Computed elastic constant C33, transverse speed of sound and minimum optical phonon frequency for crystals that contain germanium

Here are 14 crystals that contain germanium. We calculated their elastic constant C33, transverse speed of sound and minimum optical phonon frequency with SevenNet-l3i5, using SevenNet 0.13.0.

| crystal | C33 (GPa) | transverse speed of sound (km/s) | min. optical phonon at Γ (cm⁻¹) |
|---|---|---|---|
| Al2Ni9Ge (P-3m1) | 334.1 | 3.08 | 95.84 |
| W2SiGeO8 (I-4) | 323.4 | 2.90 | 85.81 |
| Nb3Co3Si2Ge (P-6) | 290.4 | 3.04 | 112.67 |
| MgZnGe2O6 (R3) | 254.6 | 3.62 | 122.17 |
| Ni4Si3Ge (R3) | 178.7 | 2.07 | 100.99 |
| Si2Ge3Sn (P3m1) | 110.6 | 2.52 | 53.27 |
| Mg2GeSnS6 (R3) | 101.3 | 2.66 | 79.22 |
| Si3Ge5Sn2 (I-4m2) | 90.6 | 2.39 | 45.54 |
| Ge2TeS3 (R-3m) | 88.4 | 1.95 | 46.10 |
| SiGe2Pb (P-4m2) | 87.2 | 1.84 | 75.40 |
| SiGeSn2 (P-4m2) | 80.5 | 2.14 | 74.93 |
| CdGe2Te3 (P-3m1) | 71.0 | 1.71 | -58.36 |
| Ge2SnPb (R3m) | 68.1 | 1.35 | 32.17 |
| HgGeSnO (R3m) | 68.0 | 1.28 | 20.87 |

For the transverse speed of sound, the two ends are MgZnGe2O6 at 3.62 km/s and HgGeSnO at 1.28 km/s. Put the transverse speed of sound next to the elastic constant C33. Mostly, when one goes up, so does the other. But look at MgZnGe2O6 and W2SiGeO8. MgZnGe2O6 has the higher transverse speed of sound, 3.62 km/s against 2.90 km/s. Yet its elastic constant C33 is lower: 254.6 GPa against 323.4 GPa. Here's another one. Mg2GeSnS6 has the higher transverse speed of sound, 2.66 km/s against 2.07 km/s for Ni4Si3Ge. But its elastic constant C33 is lower: 101.3 GPa against 178.7 GPa. The table lists phonon frequencies. A negative number in it is really an imaginary frequency. And an imaginary frequency means the structure isn't stable in this form.